**Table of calculated densities of states near the Fermi level for crystals of three elements**

The table below lists the densities of states near the Fermi level of 9 crystals of three elements, calculated with LAK in VASP. Prior to these calculations, all structures were relaxed with PBEsol. The mean atomic mass is obtained from the composition and does not depend on the calculations.

| crystal | structure | DOS within 0.2 eV of the Fermi level (states/eV per atom) | mean atomic mass (u) |
|---|---|---|---|
| TiTaRe2 | Pmmm | 0.459 | 150.31 |
| ZnNiAu2 | P4/mmm | 0.272 | 129.50 |
| NbSiC2 | P6_3mc | 0.407 | 36.25 |
| LiTaF3 | P6_3/mmc | 0.958 | 48.98 |
| IrRuSi2 | P2_1 | 0.642 | 87.36 |
| TaNbAl6 | Cmmm | 0.116 | 54.47 |
| HfMoGe | I4mm | 0.305 | 115.69 |
| HfCrN2 | P-6m2 | 0.259 | 64.62 |
| NiRhRu2 | Pmmm | 1.280 | 90.94 |

Sorting the crystals by density of states near the Fermi level does not bring out any consistent trend in the mean atomic mass. No crystal in the table exceeds the density of states near the Fermi level of NiRhRu2, which is 1.280 states/eV per atom, and none falls below that of TaNbAl6, which is 0.116 states/eV per atom.